Table of band gaps for a set of crystals of space group F-43m that contain oxygen

The table below lists the band gaps of 11 crystals of space group F-43m that contain oxygen, as calculated with PBEsol in GPAW 26.7.0. Structural relaxation had been carried out in advance with PBE, and the resulting geometries were used as given. Unlike the other columns, the mean atomic mass was not calculated but derived from the formula.

```
crystal     mean atomic mass (u)  band gap (eV)
TiGeO4                     30.75            4.3
TiSiO4                     23.32            4.0
BaCaYNbO6                  45.52            2.9
SrCaHfTiO6                 45.00            2.5
GeSnO4                     42.56            1.7
MgZnIn4O8                  48.35            1.4
InAgIr4O8                  79.97            0.0
SrCaFePbO6                 48.67            0.0
Fe2CoO4                    33.52            0.0
InCuIr4O8                  76.80            0.0
SrCaHfRuO6                 50.33            0.0
```

Taking separately the 3 crystals that contain titanium, one obtains a mean band gap of 3.6 eV. The other crystals give a mean of 0.8 eV. Where the band gap is larger, the mean atomic mass is usually lower. The comparison of BaCaYNbO6 with Fe2CoO4 runs against this tendency. Although the band gap of BaCaYNbO6 is larger, at 2.9 eV compared with 0.0 eV, its mean atomic mass of 45.52 u is higher than the 33.52 u of Fe2CoO4.